### Bulk modulus and transverse speed of sound for a set of crystals of space group C2/m that contain nitrogen

The following values of bulk modulus and transverse speed of sound were computed for 7 crystals of space group C2/m that contain nitrogen. All calculations were performed with PET-OMat-S in UPET 0.3.1.

```json
[
  {"crystal": "TiW5N6", "bulk modulus (GPa)": 282, "transverse speed of sound (km/s)": 2.6},
  {"crystal": "Ta2Nb3N5", "bulk modulus (GPa)": 289, "transverse speed of sound (km/s)": 2.9},
  {"crystal": "ZrMo3N4", "bulk modulus (GPa)": 267, "transverse speed of sound (km/s)": 3.3},
  {"crystal": "YScInN3", "bulk modulus (GPa)": 159, "transverse speed of sound (km/s)": 4.0},
  {"crystal": "ZrTi2N3", "bulk modulus (GPa)": 247, "transverse speed of sound (km/s)": 4.7},
  {"crystal": "YSc2N3", "bulk modulus (GPa)": 175, "transverse speed of sound (km/s)": 5.2},
  {"crystal": "YSc5N6", "bulk modulus (GPa)": 185, "transverse speed of sound (km/s)": 5.6}
]
```

If the crystals are compared pairwise, the one with the higher bulk modulus mostly has the lower transverse speed of sound. Exceptions do occur. For YSc5N6, a bulk modulus of 185 GPa is found together with a transverse speed of sound of 5.6 km/s, and for YScInN3, a bulk modulus of 159 GPa together with a transverse speed of sound of 4.0 km/s. Thus YSc5N6 has the higher bulk modulus, but its transverse speed of sound is higher. The highest bulk modulus in the table is found for Ta2Nb3N5, at 289 GPa, and the lowest bulk modulus for YScInN3, at 159 GPa. The 3 crystals that contain yttrium have a mean bulk modulus of 173 GPa, whereas the mean for the others is 271 GPa.